Here I collect 12 point defects in crystals that contain titanium together with their defect formation energy and density of states near the Fermi level. All values come from my own PBE calculations in CP2K.

| crystal | crystal structure | defect | defect formation energy (eV) | DOS within 0.4 eV of the Fermi level (states/eV per atom) |
|---|---|---|---|---|
| TiTa3C4 | Pm-3m | Ti vacancy, cell of 31 atoms | 5.1 | 0.3 |
| Hf7TiC4N4 | Pmm2 | N interstitial, cell of 33 atoms | 3.2 | 0.2 |
| TiNiCu | I4mm | Ni vacancy, cell of 26 atoms | 1.8 | 0.6 |
| TiTaSi4 | F222 | Ti vacancy, cell of 35 atoms | 3.9 | 0.3 |
| ZrTiN2 | Pmmn | N vacancy (next to 2 Ti and 4 Zr), cell of 31 atoms | 3.0 | 0.4 |
| ZrHf2TiN4 | Pmm2 | Hf vacancy (site 1 of 2), cell of 31 atoms | 2.7 | 0.4 |
| HfTiN2 | Cmmm | Hf vacancy (site 2 of 2), cell of 23 atoms | 3.1 | 0.3 |
| KTiO3 | P4mm | H interstitial, cell of 31 atoms | -2.0 | 0.4 |
| TiMoC | P3m1 | Ti-on-Mo antisite, cell of 27 atoms | -0.6 | 0.6 |
| TiTaSi2 | R-3m | Ti interstitial, cell of 29 atoms | 0.6 | 0.6 |
| Hf2TiCN2 | P3m1 | N vacancy (site 1 of 4), cell of 35 atoms | 3.1 | 0.3 |
| HfTi6N7 | C2/m | Hf-on-Ti antisite (site 2 of 3), cell of 28 atoms | -0.2 | 0.4 |

Where the defect formation energy is higher, the density of states near the Fermi level is mostly lower. Compare the Ni vacancy in TiNiCu and the H interstitial in KTiO3. The defect formation energy is 1.8 eV for the Ni vacancy in TiNiCu and -2.0 eV for the H interstitial in KTiO3, the density of states near the Fermi level 0.6 states/eV per atom and 0.4 states/eV per atom. Here the crystal with the higher defect formation energy has the higher density of states near the Fermi level, contrary to the trend.

Likewise, the Ti vacancy in TiTa3C4 has a higher defect formation energy than the N interstitial in Hf7TiC4N4, at 5.1 eV compared with 3.2 eV, while its density of states near the Fermi level, 0.3 states/eV per atom, is higher than that of the N interstitial in Hf7TiC4N4, which is 0.2 states/eV per atom. If we sort the table by defect formation energy, the H interstitial in KTiO3 comes at one end with -2.0 eV and the Ti vacancy in TiTa3C4 at the other with 5.1 eV.

The defects are neutral, and their energies are for atoms exchanged with the pure elements.